Listed are 7 films that contain antimony together with their mean nearest-neighbour distance and work function. The numbers come from calculations with LDA, run in VASP 6.6.1.

\begin{tabular}{lrrrr}
\hline
crystal & crystal structure & film & mean nearest-neighbour distance (Å) & work function (eV) \\
\hline
LaAuSb2(100) & P4/nmm & 6.6 Å & 2.9117 & 4.19 \\
Bi2Sb3As5(11-20) & – & 10 Å, Bi at the surface & 2.6759 & 4.43 \\
InSb(010) & – & 9 Å, Sb at the surface & 2.9544 & 4.59 \\
Sn2Sb3As5(11-20) & – & 10 Å, Sn at the surface & 2.7248 & 4.78 \\
PdSb(10-10) & NiAs type & 10.6 Å & 2.6652 & 4.79 \\
In2SbN(110) & – & 9 Å, N at the surface & 2.3544 & 4.79 \\
CrSb(10-10) & NiAs type & 13.5 Å & 2.6419 & 4.94 \\
\hline
\end{tabular}

The work function spans a range from 4.19 eV for LaAuSb2(100) up to 4.94 eV for CrSb(10-10), which mark the smallest and largest values in the set. Looking down the table, you will see that a smaller work function mostly comes with a larger mean nearest-neighbour distance, although not in every case. The trend does not hold for InSb(010) compared with LaAuSb2(100). Although InSb(010) has the larger mean nearest-neighbour distance, 2.9544 Å against 2.9117 Å, its work function of 4.59 eV is larger than the 4.19 eV of LaAuSb2(100).